This file holds densities for 8 crystals of space group P6_3/mmc. The values come from PBE calculations run in VASP 6.6.1. Unlike the other values, the mean atomic mass does not come from the calculations. It is fixed by the formula.

```
crystal   density (g/cm³)  mean atomic mass (u)
YAl3                  3.6                 42.46
PbTe                  6.3                167.40
ScGaGe                5.6                 62.44
Ca2Sn                 3.6                 66.29
MgCu2Sn               6.6                 67.53
TaCo2                13.1                 99.61
TiAl3C3               3.5                 23.55
Zn2Al2O5              4.6                 29.41
```

- Crystals with a higher mean atomic mass mostly have a higher density as well. There are exceptions.
- One exception is Ca2Sn. It has a higher mean atomic mass than Zn2Al2O5 (66.29 u against 29.41 u), but its density is lower (3.6 g/cm³ against 4.6 g/cm³).
- The atoms of Ca2Sn are heavier than those of Zn2Al2O5. Yet Ca2Sn is the less dense one. The reason is volume. Each atom in Ca2Sn takes up 30.4 Å³, against 10.6 Å³ in Zn2Al2O5.